# Degree of spin polarisation near the Fermi level, density of states near the Fermi level and net spin moment per atom of crystals that contain cadmium

This table reports the degree of spin polarisation near the Fermi level, density of states near the Fermi level and net spin moment per atom of 10 crystals that contain cadmium, calculated with PBEsol using SIESTA 5.4.2. The mean atomic mass is not a calculated result but follows directly from the chemical formula.

\begin{tabular}{lrrrrr}
\hline
crystal & structure & mean atomic mass (u) & degree of spin polarisation (\%) & DOS within 0.2 eV of the Fermi level (states/eV per atom) & net moment per atom (μB) \\
\hline
CdCoO2 & R-3m & 50.8 & 98 & 0.972 & 0.8 \\
Mn2CdCuSb2 & R3m & 88.2 & 22 & 0.488 & 1.3 \\
In8CdFe & C222 & 108.7 & 31 & 0.564 & 0.2 \\
Mn3Cd2O5 & I4/mmm & 47.0 & 70 & 0.169 & 1.5 \\
CdFeO2 & P4/mmm & 50.1 & 65 & 0.496 & 0.8 \\
MnCdSb2S2 & Pm & 79.2 & 24 & 0.471 & 0.5 \\
ZnCd2CuO4 & P3m1 & 52.2 & 45 & 0.471 & 0.1 \\
Mn2CdNiSb2 & R3m & 87.4 & 12 & 0.514 & 1.2 \\
Mn3Zn2Cd & Cmmm & 68.0 & 57 & 0.842 & 1.5 \\
Mn2CdPdSb2 & R3m & 95.4 & 41 & 0.503 & 1.5 \\
\hline
\end{tabular}

Crystals with a higher degree of spin polarisation near the Fermi level tend to have a lower mean atomic mass. This does not hold for In8CdFe compared with Mn2CdNiSb2. With a higher degree of spin polarisation near the Fermi level, 31 % versus 12 %, In8CdFe nonetheless has a higher mean atomic mass, 108.7 u versus 87.4 u. Across the table, the degree of spin polarisation near the Fermi level ranges from 12 % for Mn2CdNiSb2 to 98 % for CdCoO2.

From calculations of this kind alone, it is not clear that all of these crystals can be made, and some exist only on paper.